# Calculated maximum atomic spin moment and maximum gap near the Fermi level of point defects in crystals that contain germanium

The table below lists the maximum atomic spin moment and maximum gap near the Fermi level of 7 point defects in crystals that contain germanium, all calculated with PBE in CP2K 2026.2. The crystal structures had been relaxed beforehand with another method, PBEsol.

```
crystal    crystal structure                                     defect  max. spin moment of an atom (μB)  max. gap near the Fermi level (eV)
Si2GeN4               P2_1/m                  C-doped, cell of 28 atoms                              0.83                                 2.4
CrGeTe3                    –          Ga-doped, sheet, cell of 30 atoms                              3.54                                 0.3
Si5GeN8                   Pm  N vacancy (site 2 of 8), cell of 27 atoms                              0.63                                 1.5
MnGeP2Se6                  –        Se vacancy, sheet, cell of 29 atoms                              4.62                                 0.4
Si3Ge3N8                 P-6                                    6.25% C                              0.88                                 1.9
Ge3N4                 P6_3/m                                    6.25% C                              0.84                                 0.9
TiGeO4                  Cmmm               Ge vacancy, cell of 23 atoms                              1.05                                 1.4
```

A larger maximum gap near the Fermi level mostly goes together with a smaller maximum atomic spin moment in this table, although some crystals depart from this. Exceptions exist, and C-doped Si2GeN4 and the N vacancy in Si5GeN8 provide one. Although C-doped Si2GeN4 has the larger maximum gap near the Fermi level of the two, 2.4 eV against 1.5 eV, its maximum atomic spin moment of 0.83 μB is larger than that of the N vacancy in Si5GeN8, 0.63 μB.

The maximum gap near the Fermi level spans a range from 0.3 eV for Ga-doped CrGeTe3 up to 2.4 eV for C-doped Si2GeN4. It is useful to split the table. The 3 crystals that contain silicon average 1.9 eV in maximum gap near the Fermi level, while the others average 0.8 eV.